# Computed minimum optical phonon frequency and density for a set of crystals of space group P4/mmm

Listed in this table are 9 crystals of space group P4/mmm, together with their minimum optical phonon frequency and density. All values were calculated with MACE-MPA-0 using MACE 0.3.16.

| crystal | min. optical phonon at Γ (cm⁻¹) | density (g/cm³) |
|---|---|---|
| WMoSi2Ge2 | 107 | 9.162 |
| BaTiSO2 | -365 | 5.045 |
| ZrAlSiC | -277 | 4.170 |
| Cd2AgH3O | -296 | 6.265 |
| Sc2ZnGeO6 | -292 | 4.984 |
| HfTaB2 | 112 | 12.024 |
| Mn2Si5 | 49 | 4.365 |
| CuIr | 144 | 15.960 |
| HfCrN2 | 116 | 10.350 |

The highest density in the table belongs to CuIr (15.960 g/cm³). The lowest is that of ZrAlSiC (4.170 g/cm³). The minimum optical phonon frequency generally increases with the density. Where the density is higher, the minimum optical phonon frequency is for the most part higher too.

Compare BaTiSO2 and ZrAlSiC: the density is higher for BaTiSO2 (5.045 g/cm³ against 4.170 g/cm³), whereas the minimum optical phonon frequency of BaTiSO2 is lower (-365 cm⁻¹ against -277 cm⁻¹). This does not follow the tendency. Of the crystals listed, 3 contain oxygen. Their mean density is 5.431 g/cm³, compared with 9.338 g/cm³ for the others.

A negative number among the tabulated phonon frequencies represents an imaginary frequency. It follows that the structure, in the form examined, is not a stable one.